Crystals of three elements: minimum direct gap, elastic constant C33 and bulk modulus

Here we compare 12 crystals of three elements by their minimum direct gap, elastic constant C33 and bulk modulus. Every value comes from a vdW-DF-C09 calculation in SIESTA.

| crystal | structure | minimum direct gap (eV) | C33 (GPa) | bulk modulus (GPa) |
|---|---|---|---|---|
| GaAlSb2 | R3m | 0.288 | 102.9 | 52.69 |
| Ag2PbS2 | P-3m1 | 0.392 | 93.6 | 72.54 |
| Zn2AsI | R3m | 0.495 | 55.5 | 41.53 |
| GaAlAs2 | R3m | 0.821 | 138.7 | 69.55 |
| HfSeS | P-3m1 | 1.064 | 50.6 | 41.65 |
| AlPSe4 | I-4 | 1.485 | 42.0 | 29.57 |
| AlGaSe5 | I-4 | 1.711 | 99.7 | 31.04 |
| Sc2Zn2S5 | P-3m1 | 1.796 | 83.7 | 60.89 |
| CdH2O2 | P-3m1 | 2.012 | 71.9 | 61.93 |
| MgGeN2 | R-3m | 2.515 | 411.3 | 184.54 |
| Sr2SiO4 | I4/mmm | 4.680 | 263.3 | 140.53 |
| Cs2ClF | P4/mbm | 5.163 | 54.3 | 23.60 |

Where the bulk modulus is higher, the elastic constant C33 tends to be higher too. The trend does not hold for CdH2O2 and AlGaSe5. The bulk modulus of CdH2O2 (61.93 GPa) exceeds that of AlGaSe5 (31.04 GPa), while the elastic constant C33 of CdH2O2 (71.9 GPa) is lower than the 99.7 GPa of AlGaSe5. Ag2PbS2 likewise defies the tendency when set against GaAlSb2. Its bulk modulus reaches 72.54 GPa, while GaAlSb2 stops at 52.69 GPa. Yet the elastic constant C33 of Ag2PbS2, 93.6 GPa, is lower than that of GaAlSb2, 102.9 GPa.